The table lists 9 crystals of four elements together with their maximum zone-centre phonon frequency without LO shift, volume per atom and Poisson's ratio, calculated with SevenNet-0 in SevenNet.

| crystal | structure | max. phonon at Γ, no LO shift (cm⁻¹) | volume per atom (Å³) | Poisson's ratio |
|---|---|---|---|---|
| ScGaCuC2 | P-4m2 | 516 | 13.4 | 0.38 |
| Cd5TeSe2S2 | I-4m2 | 241 | 29.6 | 0.37 |
| SnPbB2O6 | R-3 | 1145 | 12.5 | 0.32 |
| Be7HgTe2S6 | P3m1 | 643 | 17.7 | 0.31 |
| TaAlPb2O6 | Fm-3m | 811 | 12.4 | 0.30 |
| Sr6SnPbO2 | Fm-3m | 264 | 28.2 | 0.30 |
| NaLaTi2O6 | P4/mmm | 724 | 12.0 | 0.29 |
| Na2ZnSnO4 | C2/m | 525 | 11.9 | 0.29 |
| Mg2HfSnO6 | R3 | 682 | 11.6 | 0.28 |

With respect to the Poisson's ratio, the extremes are ScGaCuC2 at 0.38 and Mg2HfSnO6 at 0.28. Crystals with a higher Poisson's ratio tend to have a larger volume per atom as well. The tendency does not hold for SnPbB2O6 and Sr6SnPbO2. With a Poisson's ratio of 0.32, SnPbB2O6 exceeds Sr6SnPbO2 (0.30), but the volume per atom of SnPbB2O6, 12.5 Å³, is smaller than that of Sr6SnPbO2, 28.2 Å³. The mean Poisson's ratio is 0.30 over the 6 crystals that contain oxygen and 0.35 over the remaining ones.